# Minimum direct gap and electron affinity of films that contain oxygen

Using VASP 6.6.1 at the HSEsol level, the minimum direct gap and electron affinity were computed for 10 films that contain oxygen, and the table below reports them. A prior relaxation with r2SCAN provided the crystal structures on which these calculations are based.

\begin{tabular}{lrrrr}
\hline
crystal & crystal structure & film & minimum direct gap (eV) & electron affinity (eV) \\
\hline
LiGaPb2O6(10-10) & P-31m & 18.7 Å & 1.07 & 6.376 \\
TiGeO4(010) & Cmmm & 9.8 Å & 2.26 & 6.353 \\
SrBiIO2(100) & Cmcm & 8.8 Å & 1.90 & 4.389 \\
Cu2O(111) & Pn-3m & 12.1 Å & 1.82 & 3.873 \\
TiO2(001) & Pnma & 13.6 Å & 4.23 & 3.597 \\
ZrTiO4(010) & P2\_1/m & 5.8 Å & 5.67 & 2.958 \\
LaZnSbO(100) & P4/nmm & 4.2 Å & 1.25 & 2.705 \\
MgZnO2(001) & I4\_1/amd & 6.4 Å & 4.29 & 2.694 \\
Sr2TiSnO6(100) & I4/m & 5.6 Å & 4.62 & 2.005 \\
BeO(100) & P4\_2/mnm & 11.5 Å & 7.20 & 0.955 \\
\hline
\end{tabular}

Comparing the columns shows that a smaller electron affinity mostly accompanies a larger minimum direct gap, even if the pattern has exceptions. The tendency does not hold for TiGeO4(010) and LaZnSbO(100). Here the crystal with the larger minimum direct gap is TiGeO4(010) (2.26 eV against 1.25 eV), but the electron affinity of TiGeO4(010) (6.353 eV) is larger than that of LaZnSbO(100) (2.705 eV). Of the crystals in the table, BeO(100) has the largest minimum direct gap, at 7.20 eV, and LiGaPb2O6(10-10) the smallest minimum direct gap, at 1.07 eV.